Maximum zone-centre phonon frequency without LO shift, formation energy and minimum optical phonon frequency computed for crystals of space group Pmm2

We calculated the maximum zone-centre phonon frequency without LO shift, formation energy and minimum optical phonon frequency of 6 crystals of space group Pmm2 with PBE+D3(BJ), using GPAW 26.7.0. The results are listed below. Unlike the other columns, the mean atomic mass is fixed by the formula alone.

| crystal | max. phonon at Γ, no LO shift (cm⁻¹) | formation energy (eV/atom) | min. optical phonon at Γ (cm⁻¹) | mean atomic mass (u) |
|---|---|---|---|---|
| In2BrClO2 | 606.6 | -1.4319 | 51.0 | 62.83 |
| SrPbAsBr | 180.5 | -0.8233 | -30.6 | 112.41 |
| W3MoTe2Se6 | 315.8 | -0.4597 | 27.2 | 114.71 |
| ZnSn3O4 | 533.1 | -1.2419 | 62.9 | 60.69 |
| Ti2BrN2Cl | 650.5 | -1.5520 | 78.3 | 39.85 |
| Ti2IBrN2 | 631.2 | -1.4088 | 44.7 | 55.09 |

- The minimum optical phonon frequency is highest for Ti2BrN2Cl, at 78.3 cm⁻¹, and lowest for SrPbAsBr, at -30.6 cm⁻¹.
- Crystals with a higher minimum optical phonon frequency mostly have a lower mean atomic mass.
- In2BrClO2 and Ti2IBrN2 run counter to this tendency. The minimum optical phonon frequency of In2BrClO2 (51.0 cm⁻¹) exceeds that of Ti2IBrN2 (44.7 cm⁻¹), whereas the mean atomic mass of In2BrClO2 (62.83 u) is higher than that of Ti2IBrN2 (55.09 u).

The table lists imaginary phonon frequencies as negative numbers. Where one appears, the structure is not stable in this form.